## Distance to the site's neighbours and change in volume per atom in point defects in crystals that contain aluminium

This table holds distance to the site's neighbours and change in volume per atom of 18 point defects in crystals that contain aluminium. Each value is a PBEsol result from GPAW.

| crystal | crystal structure | defect | mean distance to neighbours (Å) | change in volume (%) |
|---|---|---|---|---|
| Al2Cu | I4/mcm | Li-doped, cell of 24 atoms | 2.558 | 0.60 |
| AlIn6As5P2 | Cm | 8.33% Pb | 2.740 | 1.66 |
| AlIn2SbAs2 | P3m1 | 12.5% Cd | 2.630 | −0.86 |
| Ti3NbAl2C2 | P3m1 | Hf-doped, cell of 32 atoms | 2.234 | 1.00 |
| Li3Al2 | R-3m | Fe-doped, +1% biaxial strain in the (0001) plane, cell of 35 atoms | 2.879 | −0.57 |
| AlGa3S6 | R3 | Pb-doped, cell of 30 atoms | 2.740 | 3.46 |
| GaAl3As4 | P-43m | Zn-doped, cell of 32 atoms | 2.439 | −0.29 |
| GaAlAs2 | P2/m | Si-doped, cell of 32 atoms | 2.415 | −0.31 |
| HfAl3 | I4/mmm | 12.5% Nb | 2.854 | −0.91 |
| AlP | zinc blende | S-doped, cell of 32 atoms | 2.438 | −0.57 |
| Al3InC3 | P-6m2 | Pb-doped, cell of 28 atoms | 2.163 | 0.40 |
| Al3InAs4 | I4/mmm | Cd-doped, cell of 32 atoms | 2.759 | 0.92 |
| AlB3P4 | P-4m2 | 6.25% Se | 2.136 | 1.04 |
| Al2PN | P3m1 | 25% Si | 2.351 | −0.05 |
| YAl3 | Cu3Au type | 12.5% Ca | 2.990 | 0.35 |
| Al3Ag | Cmmm | Pd-doped, cell of 32 atoms | 2.801 | −0.97 |
| Al2InAsP2 | P3m1 | Mg-doped, cell of 24 atoms | 2.491 | −0.60 |
| Al5CuWMo | P4/mmm | Hf-doped, cell of 32 atoms | 2.754 | 1.66 |

YAl3 with 12.5% Ca has the largest distance to the site's neighbours in the table, 2.990 Å. AlB3P4 with 6.25% Se has the smallest, 2.136 Å. Sorting by change in volume per atom does not bring out any clear order in distance to the site's neighbours.